Calculated maximum gap near the Fermi level, change in volume per atom and distance to the site's neighbours of bismuth-doped crystals

I ran r2SCAN+D3(BJ) calculations in the unnamed plane-wave code for 15 bismuth-doped crystals, and the table below gives the maximum gap near the Fermi level, change in volume per atom and distance to the site's neighbours that came out of them.

| crystal | crystal structure | defect | max. gap near the Fermi level (eV) | change in volume (%) | mean distance to neighbours (Å) |
|---|---|---|---|---|---|
| Te6Br2O11 | Cmcm | Bi-doped, cell of 38 atoms | 3.3 | 0.93 | 2.19 |
| GeO2 | P3_121 | Bi-doped, cell of 27 atoms | 2.2 | 5.16 | 2.10 |
| SiSe2 | Ibam | Bi-doped, cell of 48 atoms | 2.0 | 2.49 | 2.81 |
| Ca2Nb2O7 | Fd-3m | Bi-doped, cell of 44 atoms | 2.0 | 0.60 | 2.27 |
| As2S3 | P2_1/c | Bi-doped, cell of 40 atoms | 2.0 | 0.93 | 2.58 |
| Ga2SnI6 | R3 | Bi-doped, cell of 36 atoms | 1.8 | 0.05 | 3.28 |
| GaS | R-3m | Bi-doped, cell of 52 atoms | 1.7 | 1.83 | 2.63 |
| CdSbS2Br | C2/m | Bi-doped, cell of 30 atoms | 1.6 | 3.33 | 2.83 |
| Sr2HfTiO6 | I4/m | Bi-doped, cell of 40 atoms | 1.4 | 1.65 | 2.16 |
| GeS2 | Ibam | Bi-doped, cell of 36 atoms | 1.3 | 1.51 | 2.59 |
| Mg2Cd3Te3Se2 | Cm | Bi-doped, cell of 30 atoms | 1.0 | 0.24 | 2.83 |
| W2Mo2TeSe7 | Cm | Bi-doped, cell of 48 atoms | 0.7 | 0.21 | 2.88 |
| Sb2AsS2 | C2/m | Bi-doped, cell of 30 atoms | 0.4 | 2.53 | 2.86 |
| Ga2In2TeSe3 | R3m | Bi-doped, cell of 32 atoms | 0.3 | 1.36 | 2.67 |
| HfS2 | CdI2 type | Bi-doped, cell of 27 atoms | 0.2 | 2.71 | 3.03 |

In this set of crystals, knowing the change in volume per atom tells you little about the distance to the site's neighbours. The 4 crystals that contain tellurium have a mean change in volume per atom of 0.69 %, while the others average 2.07 %.